The values of Young's modulus, elastic constant C13, density and bulk modulus in the table come from MACE-MPA-0 calculations in MACE 0.3.16 on 13 crystals of space group R3.

| crystal | Young's modulus (GPa) | C13 (GPa) | density (g/cm³) | bulk modulus (GPa) |
|---|---|---|---|---|
| ScAlGaInS6 | 75.26 | 54.11 | 3.73 | 84 |
| Li2ZrMoO6 | 143.31 | 55.41 | 4.38 | 99 |
| NaLi3Nb2Sb2O12 | 208.07 | 81.17 | 4.90 | 124 |
| GaCuSi2O6 | 130.38 | 95.80 | 5.06 | 184 |
| TiMn2SnO6 | 170.95 | 107.91 | 5.19 | 163 |
| In6SbAs4P | 56.54 | 28.44 | 5.26 | 51 |
| LaAl2GaO6 | 209.04 | 95.95 | 5.56 | 181 |
| Li2ZrWO6 | 179.60 | 70.66 | 5.66 | 111 |
| ZnGeSn2O6 | 125.40 | 87.86 | 6.23 | 136 |
| TiFe2BiO6 | 89.44 | 87.65 | 6.32 | 123 |
| LaScFeBiO6 | 136.50 | 66.17 | 6.77 | 111 |
| Ni3PdSi4 | 140.41 | 145.55 | 6.87 | 176 |
| Ru4Si3C | 192.70 | 72.06 | 8.18 | 158 |

The bulk modulus ranges from 51 GPa for In6SbAs4P to 184 GPa for GaCuSi2O6. Crystals with a higher bulk modulus mostly have a higher elastic constant C13 as well. An exception is GaCuSi2O6, whose bulk modulus of 184 GPa is higher than that of TiMn2SnO6 (163 GPa), while its elastic constant C13, 95.80 GPa, is lower than that of TiMn2SnO6, 107.91 GPa. A similar exception appears for Ru4Si3C and TiFe2BiO6: the bulk modulus of Ru4Si3C is higher than that of TiFe2BiO6 (158 GPa against 123 GPa), but the elastic constant C13 of Ru4Si3C is lower (72.06 GPa against 87.65 GPa). For the 3 crystals that contain silicon, the mean bulk modulus is 173 GPa, while the remaining crystals average 118 GPa.